Defect formation energy and gap between filled and empty levels, computed for oxygen vacancies

Here are 8 oxygen vacancies, and for each one we've got the defect formation energy and gap between filled and empty levels, computed with PBEsol using ABINIT 10.8.3.

| crystal | crystal structure | defect | defect formation energy (eV) | gap between filled and empty levels (eV) |
|---|---|---|---|---|
| Cu2O | Pn-3m | O vacancy, cell of 23 atoms | 2.12 | 0.9 |
| Pb3O4 | P4_2/mbc | O vacancy (site 1 of 2), cell of 27 atoms | 2.15 | 1.2 |
| SiO2 | P4_2/mnm | O vacancy, cell of 23 atoms | 2.32 | 3.6 |
| WMoO6 | P4mm | O vacancy (next to 1 W), cell of 31 atoms | 3.28 | 0.0 |
| MgGa2O4 | Imma | O vacancy (next to 3 Ga and 1 Mg), cell of 27 atoms | 4.97 | 1.4 |
| NaGaO2 | R-3m | O vacancy, cell of 27 atoms | 5.30 | 2.1 |
| BaZr2PbO6 | Pmm2 | O vacancy (6-fold site), cell of 29 atoms | 6.33 | 0.2 |
| YTaO4 | P2/c | O vacancy (3-fold site), cell of 23 atoms | 6.67 | 1.0 |

Of all the crystals listed, the O vacancy in YTaO4 comes out with the highest defect formation energy, 6.67 eV, while the O vacancy in Cu2O has the lowest, 2.12 eV. Sorting by defect formation energy doesn't put gap between filled and empty levels in any recognisable order here.